Listed here are 12 crystals of space group P-3m1 together with their minimum direct gaps, which were obtained from HSE06 calculations in VASP 6.6.1. Prior to computing the properties, each structure was relaxed with PBEsol. Mean atomic masses were obtained from the formulas and are not outputs of the calculations.

```
crystal     minimum direct gap (eV)  mean atomic mass (u)
ScAl3O6                        6.06                  22.2
ScAlN2                         2.49                  25.0
Na2AlGaO4                      2.92                  25.8
ScGaN2                         2.08                  35.7
K2Al2Sb2O7                     4.75                  37.5
Rb4TiPtF12                     4.99                  45.2
Sr3HfTi2O9                     4.03                  45.4
Ga2InBiO6                      3.07                  55.9
Cs2HfF6                        9.69                  62.0
Sr2HfSnS6                      1.55                  66.5
Cs2ScAuCl6                     3.66                  72.0
Rb2PtC2                        1.75                  78.0
```

At the upper end of the range of minimum direct gap lies Cs2HfF6 with 9.69 eV, and at the lower end Sr2HfSnS6 with 1.55 eV. Within this set, the minimum direct gap does not follow the mean atomic mass in any obvious way.

Whether each of these crystals can actually be made is not shown by such calculations. Some are known only on paper.